### Table of mean nearest-neighbour distance and density of states near the Fermi level for crystals of three elements

Calculations with HISS+SOC in the unnamed plane-wave code gave the mean nearest-neighbour distance and density of states near the Fermi level of 10 crystals of three elements, which are listed in the table. No calculation was needed for the mean atomic mass, which followed from the formula.

```
crystal,structure,mean nearest-neighbour distance (Å),mean atomic mass (u),DOS within 0.2 eV of the Fermi level (states/eV per atom)
Ta6RhIr,Pm-3,2.6343,172.6,0.26
Ta6CN2,P-31m,2.1484,125.1,0.25
Co2Sn3Pb,Fmm2,2.6794,113.5,0.30
Ta3MoN4,P-6m2,2.1935,86.9,0.27
PdIrO2,R-3m,1.9991,82.7,0.09
TiTaN,P4/nmm,2.2068,80.9,0.38
WMoN2,P3m1,1.9584,77.0,0.41
Nb6CN2,P-31m,2.1514,66.4,0.26
PdRhO2,R-3m,1.9858,60.3,0.08
CoPdO2,R-3m,1.9075,49.3,0.07
```

In most pairs of crystals, the one with the higher mean atomic mass also had the larger mean nearest-neighbour distance. An example that did not follow was Ta6CN2 against TiTaN. The mean atomic mass was 125.1 u for Ta6CN2 and 80.9 u for TiTaN, yet the mean nearest-neighbour distance of Ta6CN2 (2.1484 Å) was smaller than that of TiTaN (2.2068 Å).